**Minimum direct gap and lattice parameter a in a set of crystals of space group R3m that contain phosphorus**

Using CP2K with PBE+D3(BJ), we calculated the minimum direct gap and lattice parameter a for 7 crystals of space group R3m that contain phosphorus. The table shows what came out.

| crystal | minimum direct gap (eV) | a (Å) |
|---|---|---|
| In4AsP3 | 0.178 | 4.2184 |
| Al5SbAs2P2 | 0.753 | 4.0154 |
| AlGaIn2P4 | 0.835 | 4.0169 |
| LuAgPF | 0.848 | 4.1305 |
| Al2Ga3As4P | 0.870 | 3.9881 |
| Ga3InP4 | 0.974 | 3.9363 |
| AlBP2 | 1.603 | 3.4971 |

As a rule of thumb for this table, the lattice parameter a is smaller in crystals whose minimum direct gap is larger. Not every pair fits. LuAgPF has a minimum direct gap of 0.848 eV and Al5SbAs2P2 one of 0.753 eV, so the minimum direct gap of LuAgPF is larger, but the lattice parameter a of LuAgPF is larger: 4.1305 Å, compared with 4.0154 Å for Al5SbAs2P2.